Below are 6 crystals of the NiAs type that contain gold with their density and mean nearest-neighbour distance. I computed every value in UPET 0.3.1 at the PET-OMat-S level.

| crystal | density (g/cm³) | mean nearest-neighbour distance (Å) |
|---|---|---|
| MgAu | 8.59 | 2.7556 |
| AuSi | 10.13 | 2.6486 |
| AuSn | 10.98 | 2.8577 |
| InAu | 10.99 | 2.8475 |
| AuPb | 12.62 | 2.9828 |
| AuBi | 12.83 | 2.9329 |

I find the largest mean nearest-neighbour distance for AuPb (2.9828 Å) and the smallest mean nearest-neighbour distance for AuSi (2.6486 Å). Most crystals with a higher density also come out with a larger mean nearest-neighbour distance. AuSi has a higher density than MgAu (10.13 g/cm³ against 8.59 g/cm³), yet its mean nearest-neighbour distance is smaller (2.6486 Å against 2.7556 Å).